How crystals of space group P-6m2 that contain tellurium compare: density, volume per atom, maximum zone-centre phonon frequency without LO shift and minimum optical phonon frequency

We calculated the density, volume per atom, maximum zone-centre phonon frequency without LO shift and minimum optical phonon frequency of 13 crystals of space group P-6m2 that contain tellurium. The method was MACE-MPA-0, and the program was MACE 0.3.16. The results fill the table below.

```
crystal       density (g/cm³)  volume per atom (Å³)  max. phonon at Γ, no LO shift (cm⁻¹)  min. optical phonon at Γ (cm⁻¹)
TlAgTe                  7.635                31.886                                 137.6                               18
Cu4TeSeS2               6.427                16.951                                 186.3                              -30
GaIn2TlTe6              5.944                35.463                                 160.6                              -86
Mn2TeS                  5.564                20.109                                 184.7                              101
Mg3Te2Se                4.509                24.986                                 287.8                               16
YGaIn2Te6               5.371                35.671                                 241.3                              -44
HgPb5Te6                6.370                43.493                                 110.8                               17
Na6TeC                  2.255                25.550                                 353.1                              -55
Ba2Ti2Te3Se3            5.494                29.925                                 258.9                              -35
Y2MgTe4                 4.123                40.995                                 250.9                               35
Cu3Te2Se                6.021                24.123                                 224.7                              -59
Ba6SiTeN2               5.221                32.049                                 341.9                              -51
La4P2Te3                5.227                35.311                                 169.7                             -110
```

Sort the crystals by maximum zone-centre phonon frequency without LO shift, and the density mostly falls as you go. Not every crystal fits. Cu4TeSeS2 has a higher maximum zone-centre phonon frequency without LO shift than GaIn2TlTe6, 186.3 cm⁻¹ against 160.6 cm⁻¹. Yet its density is higher, 6.427 g/cm³ against 5.944 g/cm³.

A minus sign in this table has a special meaning. It marks an imaginary phonon frequency. Such a frequency tells us the structure cannot stay stable as it is.